The table gives mean nearest-neighbour distances for 10 crystals of space group P3m1 that contain nitrogen, calculated with PBE+D3(BJ) in VASP. The mean atomic masses are fixed by the formulas and were not calculated.

| crystal | mean atomic mass (u) | mean nearest-neighbour distance (Å) |
|---|---|---|
| B4PN3 | 15 | 1.577 |
| AlB2N3 | 15 | 1.620 |
| AlB5PN5 | 15 | 1.618 |
| GaB5PN5 | 19 | 1.629 |
| GaB5P2N4 | 20 | 1.671 |
| Al4PN3 | 23 | 1.990 |
| Ga2B4AsN5 | 27 | 1.720 |
| Al2As3P4N3 | 37 | 2.118 |
| SnNCl | 56 | 2.310 |
| NbBrN | 62 | 2.252 |

Broadly, mean nearest-neighbour distance rises with mean atomic mass. The tendency fails for Ga2B4AsN5 and Al4PN3: mean atomic mass 27 u against 23 u, mean nearest-neighbour distance 1.720 Å against 1.990 Å. The crystal with the higher mean atomic mass, Ga2B4AsN5, has the smaller mean nearest-neighbour distance. The largest mean nearest-neighbour distance is that of SnNCl, at 2.310 Å, and the smallest is that of B4PN3, at 1.577 Å.